In this round I calculated density and volume per atom for 15 crystals of space group P-3m1 using VASP with PBE, and I list the values here.

```
crystal   density (g/cm³)  volume per atom (Å³)
Si6As                 2.8                 20.89
Sc2Si3                3.0                 19.31
GaP2                  3.5                 20.86
Mg3Sb2                4.0                 26.49
Mg5ZnO6               4.1                  9.65
Ti2Br3                4.8                 23.08
Zr2HfSi2              5.5                 25.37
Ba5HfO2               5.5                 33.83
TaBe2P3               5.8                 13.88
In2O                  6.3                 21.61
Ag2Sb3                7.5                 25.74
HfNbTe4               8.9                 24.40
Ta3Si2               11.1                 17.87
Hf4N2O               13.4                 13.38
Rh2Ir                15.5                 14.22
```

As far as these results go, there is no clear link between density and volume per atom. The density follows from two quantities, the mean atomic mass and the volume per atom. Dividing the first (in u) by the second (in Å³) and multiplying by 1.6605 gives g/cm³. The volume per atom ranges from 9.65 Å³ for Mg5ZnO6 to 33.83 Å³ for Ba5HfO2.